The table holds calculated mean nearest-neighbour distance and formation energy. It covers 18 crystals of three elements. The method is rev-vdW-DF2, and the program is VASP.

```
crystal       structure  mean nearest-neighbour distance (Å)  formation energy (eV/atom)
NbSiC2           P6_3mc                                1.962                      0.0924
GePbC2            P-6m2                                2.039                      1.6237
Cu2PBr            P-6m2                                2.313                      0.0877
Al2SbF            P-6m2                                2.545                     −0.6467
TaMo3Se8           Pmm2                                2.552                     −0.7074
Ge3Se5S            P3m1                                2.558                     −0.1527
ZnCu2Pd         Heusler                                2.572                     −0.1623
WTeSe                Pm                                2.611                     −0.2791
HfPtSi     half-Heusler                                2.630                     −0.9919
GePb2C            P-6m2                                2.638                      1.5301
MoSnSe4           P-3m1                                2.660                     −0.2885
Mo2Te3Se          P-3m1                                2.672                     −0.3432
Sn5Se7S3           P3m1                                2.692                     −0.3817
PtSn4Se10         P-3m1                                2.706                     −0.3458
Sb4NCl             P3m1                                2.731                      0.1462
CdSnSe2          P4/nmm                                2.791                     −0.2365
Sn2Te3S              Cm                                2.825                     −0.1676
Sn4Te7Se           P3m1                                3.041                     −0.0681
```

The formation energy ranges from −0.9919 eV/atom for HfPtSi to 1.6237 eV/atom for GePbC2. Sorting by formation energy gives no clear order in mean nearest-neighbour distance. The 3 crystals that contain carbon have a mean formation energy of 1.0821 eV/atom. The others have a mean of −0.3025 eV/atom.